Crystals of space group C2/m: minimum optical phonon frequency and maximum zone-centre phonon frequency without LO shift

This entry collects the minimum optical phonon frequency and maximum zone-centre phonon frequency without LO shift of 12 crystals of space group C2/m. The values are results of SevenNet-l3i5 calculations performed with SevenNet 0.13.0.

```
crystal,min. optical phonon at Γ (cm⁻¹),"max. phonon at Γ, no LO shift (cm⁻¹)"
Li2O3,-215.6,1162
Pb2TeO5,-40.4,723
Ca2TiTeO6,-331.0,686
MgAl4SnO8,-117.5,650
La2ScInO6,47.0,637
Y6ScGaN8,24.5,578
Y6AlN7,-310.5,559
GaInS3,-57.1,351
ZrAl6W,95.8,328
Fe2Ni5,118.0,267
TaGa6W,50.8,210
HfGa6W,51.2,197
```

As a rule, the maximum zone-centre phonon frequency without LO shift and the minimum optical phonon frequency move in opposite directions in this table, although individual crystals may depart from this. Compare Pb2TeO5 and Y6AlN7: the maximum zone-centre phonon frequency without LO shift is higher for Pb2TeO5 (723 cm⁻¹ against 559 cm⁻¹), whereas the minimum optical phonon frequency of Pb2TeO5 is higher (-40.4 cm⁻¹ against -310.5 cm⁻¹). This does not follow the tendency. Another departure concerns La2ScInO6 and GaInS3. Although La2ScInO6 possesses the higher maximum zone-centre phonon frequency without LO shift of the two, 637 cm⁻¹ as opposed to 351 cm⁻¹, its minimum optical phonon frequency of 47.0 cm⁻¹ is higher than that of GaInS3, which is -57.1 cm⁻¹. At the upper end of the range in maximum zone-centre phonon frequency without LO shift stands Li2O3, with 1162 cm⁻¹. At the lower end stands HfGa6W, with 197 cm⁻¹. The mean maximum zone-centre phonon frequency without LO shift is 772 cm⁻¹ for the 5 crystals that contain oxygen, as against 356 cm⁻¹ for the rest of the table. In the table of phonon frequencies, a negative entry denotes an imaginary frequency. Such a value indicates that the structure is not stable in the form given. Calculations of this kind do not show whether all of these crystals can be made, and some of them exist only on paper.